I ran PBE calculations in the unnamed plane-wave code for 6 crystals of space group P6_322, and the table gives their lattice parameter a and formation energy.

```
crystal  a (Å)  formation energy (eV/atom)
Al5W      4.91                      -0.163
TaAl5     5.01                      -0.164
NbAl5     5.01                      -0.211
Al5Mo     4.91                      -0.245
GeO2      5.21                      -1.550
SiO2      5.10                      -2.780
```

Crystals with a larger lattice parameter a mostly have a lower formation energy. Against this trend, TaAl5 has a formation energy of -0.164 eV/atom, which is higher than the -0.245 eV/atom of Al5Mo, although its lattice parameter a of 5.01 Å is larger than the 4.91 Å of Al5Mo.